We calculated the minimum direct gaps of 14 crystals of three elements with LDA+U in GPAW. The table reports the results. The structures used here come from an earlier relaxation with PBEsol. The mean atomic mass is not a result of the calculations. It follows directly from the formula.

| crystal | mean atomic mass (u) | minimum direct gap (eV) |
|---|---|---|
| ZrHfO4 (P-4m2) | 55.62 | 4.3 |
| Mg3ZnO4 (Pm-3m) | 25.29 | 3.4 |
| MnAl2O4 (spinel) | 24.70 | 3.2 |
| NaCoO2 (R-3m) | 28.48 | 2.4 |
| HfTiO4 (P-4m2) | 48.39 | 2.4 |
| FeSbO3 (R3c) | 45.12 | 2.0 |
| TaSbO5 (I4mm) | 54.67 | 1.9 |
| MnGa2O4 (spinel) | 36.91 | 1.8 |
| TaSbO5 (Amm2) | 54.67 | 1.5 |
| TaNbO5 (I4mm) | 50.55 | 1.2 |
| HfGeO4 (P-4m2) | 52.52 | 1.1 |
| Li2FeO3 (Cmc2_1) | 19.62 | 0.9 |
| FeCS3 (R-3c) | 32.81 | 0.8 |
| TaVO5 (I4mm) | 44.56 | 0.2 |

At 4.3 eV, the minimum direct gap of ZrHfO4 is the largest in the table. At the other end stands TaVO5, with 0.2 eV. No clear trend links the mean atomic mass to the minimum direct gap here.